The table below lists the formation energy, bulk modulus and maximum zone-centre phonon frequency without LO shift of 12 crystals that contain zinc, all calculated with MACE-MPA-0 in MACE.

\begin{tabular}{lrrrr}
\hline
crystal & structure & formation energy (eV/atom) & bulk modulus (GPa) & max. phonon at Γ, no LO shift (cm⁻¹) \\
\hline
Zn2Co6BN & P4/mmm & -0.057 & 202 & 658.2 \\
Mg3Zn2O5 & R-3m & -2.275 & 159 & 565.2 \\
ZnBe3O4 & Amm2 & -2.432 & 158 & 878.7 \\
ZnGaFe6 & P2/m & 0.010 & 154 & 258.8 \\
Sc4ZnCdO8 & F-43m & -3.014 & 144 & 621.8 \\
TiZn2 & cubic Laves & -0.193 & 121 & 273.8 \\
Zn3CuO4 & Amm2 & -1.282 & 119 & 499.0 \\
Zn6CdO7 & R3m & -1.487 & 119 & 553.8 \\
La2Zn3Pt3 & Amm2 & -0.695 & 76 & 156.1 \\
EuZn2AlPt & Imm2 & -0.597 & 65 & 248.3 \\
Zn4Hg4Se3S5 & Cm & -0.448 & 53 & 284.6 \\
Zn3Cd2Te3Se2 & R3m & -0.543 & 43 & 210.5 \\
\hline
\end{tabular}

As a rough rule in this table, the maximum zone-centre phonon frequency without LO shift is higher for crystals whose bulk modulus is higher, although not every pair follows it. One pair that goes against the trend is ZnGaFe6 and Zn6CdO7. The bulk modulus is 154 GPa for ZnGaFe6 and 119 GPa for Zn6CdO7, while the maximum zone-centre phonon frequency without LO shift is 258.8 cm⁻¹ and 553.8 cm⁻¹, so the maximum zone-centre phonon frequency without LO shift of ZnGaFe6 is lower despite its higher bulk modulus. Calculations like these do not tell us whether all of these crystals can actually be made, and some of them exist only on paper.